Fermi velocity and density of states near the Fermi level of crystals that contain nickel

The following table gathers 12 crystals that contain nickel, together with their Fermi velocity and density of states near the Fermi level as calculated at the r2SCAN level in VASP 6.6.1. Before these calculations, all structures were relaxed with a different method, LDA.

```
crystal           mean Fermi velocity (×10⁵ m/s)  DOS within 0.2 eV of the Fermi level (states/eV per atom)
MnNi (R-3m)                                 3.02                                                        1.5
NiCuRh2 (Cm)                                2.17                                                        1.3
CdNiPt2 (C2/m)                              3.42                                                        1.0
Fe2CoNi (P4/mmm)                            3.06                                                        0.9
VNi2 (Immm)                                 3.80                                                        0.8
TaMnAlNi (F-43m)                            3.11                                                        0.7
FeCoNiPt (P4mm)                             3.90                                                        0.7
NiPt (R-3m)                                 5.46                                                        0.7
NiPd (R-3m)                                 4.71                                                        0.6
NiSnSb2 (R3m)                               6.08                                                        0.6
FeNiB2 (Amm2)                               4.64                                                        0.3
NiSi2 (fluorite)                            6.69                                                        0.3
```

Although the Fermi velocity of MnNi (3.02 ×10⁵ m/s) is close to that of Fe2CoNi (3.06 ×10⁵ m/s), the density of states near the Fermi level is 1.5 states/eV per atom for MnNi and 0.9 states/eV per atom for Fe2CoNi. On the whole, the density of states near the Fermi level falls as the Fermi velocity rises: where the Fermi velocity is higher, the density of states near the Fermi level is usually lower. Contrary to this tendency, VNi2 has a higher Fermi velocity than TaMnAlNi (3.80 ×10⁵ m/s against 3.11 ×10⁵ m/s), while its density of states near the Fermi level is higher (0.8 states/eV per atom against 0.7 states/eV per atom).